# Comparing crystals of the NiAs type that contain phosphorus by density of states near the Fermi level, density and lattice parameter c

None of the numbers below were measured. The density of states near the Fermi level, density and lattice parameter c of these 9 crystals of the NiAs type that contain phosphorus were calculated with r2SCAN in the unnamed code. One property here is not a result of the calculations at all: the mean atomic mass follows from the formula alone.

```
crystal  DOS within 0.2 eV of the Fermi level (states/eV per atom)  mean atomic mass (u)  density (g/cm³)  c (Å)
TaP                                                           0.36                 106.0            11.22  6.676
InP                                                           0.30                  72.9             5.74  6.540
WP                                                            0.36                 107.4            12.35  6.418
MoP                                                           0.42                  63.5             7.29  6.400
VP                                                            0.62                  41.0             5.12  6.187
CrP                                                           0.55                  41.5             5.67  5.943
TiP                                                           0.69                  39.4             4.13  5.932
AlP                                                           0.12                  29.0             3.01  5.720
BP                                                            0.25                  20.9             3.36  5.083
```

In this set, the density does not follow the density of states near the Fermi level in any obvious way. Of all the crystals here, TiP has the highest density of states near the Fermi level (0.69 states/eV per atom) and AlP the lowest (0.12 states/eV per atom). The series CrP 0.55 states/eV per atom, MoP 0.42 states/eV per atom, WP 0.36 states/eV per atom changes just one element, moving down a group, and the density of states near the Fermi level decreases at every step.